## Results for crystals of two elements: density of states near the Fermi level, density and volume per atom

So far I have finished 7 crystals of two elements. The table shows their density of states near the Fermi level, density and volume per atom, all calculated with r2SCAN in VASP 6.6.1.

```
crystal,DOS within 0.2 eV of the Fermi level (states/eV per atom),density (g/cm³),volume per atom (Å³)
In2Ag (antifluorite),0.3,7.7,24.158
InAg (Fd-3m),0.4,8.8,21.048
Ga3Ni5 (Cmmm),0.5,9.1,11.512
NbRe (Cmmm),0.5,14.4,16.112
FeCu (WC type),0.6,8.4,11.770
GaMo (Cmcm),0.7,9.1,15.047
WB (WC type),0.8,14.2,11.377
```

As far as I can see, the density of states near the Fermi level tends to run against the volume per atom: where the volume per atom is larger, the density of states near the Fermi level is usually lower. The trend does not hold for GaMo and Ga3Ni5. Although the volume per atom of GaMo is larger (15.047 Å³ compared with 11.512 Å³), its density of states near the Fermi level of 0.7 states/eV per atom is higher than the 0.5 states/eV per atom of Ga3Ni5.